Crystals of three elements compared by mean nearest-neighbour distance and density

Here we compare 15 crystals of three elements by their mean nearest-neighbour distance and density. All values come from calculations with r2SCAN in VASP 6.6.1.

| crystal | structure | mean nearest-neighbour distance (Å) | density (g/cm³) |
|---|---|---|---|
| Zn4CdO5 | R3m | 1.9835 | 5.9 |
| MgTi2O5 | Cmcm | 1.8911 | 3.7 |
| TiAl4Mo | P2/c | 2.7106 | 4.5 |
| TiMoSi4 | P2/c | 2.5014 | 5.2 |
| Zn2SnF6 | P-62m | 2.0869 | 4.8 |
| ScGaO3 | R32 | 1.9998 | 5.0 |
| ScInN2 | P2/m | 2.2723 | 6.4 |
| CdGeO3 | R-3 | 1.9541 | 6.8 |
| Ca3ZnS4 | Pm-3m | 2.7893 | 3.0 |
| SrHfO3 | Cmcm | 2.1799 | 7.7 |
| Zr3NbC4 | R-3m | 2.3118 | 6.8 |
| Ni8Si7Ge | Pm | 2.2727 | 6.4 |
| Li3SbO4 | P-43n | 1.9498 | 3.9 |
| Y2Sc5N7 | R-3m | 2.2994 | 4.8 |
| NbAl10W | P312 | 2.7529 | 4.9 |

Across the table, the mean nearest-neighbour distance and the density vary without any evident connection. Compare Zn4CdO5 and Li3SbO4: the mean nearest-neighbour distance is 1.9835 Å and 1.9498 Å, nearly equal, while the density is 5.9 g/cm³ and 3.9 g/cm³.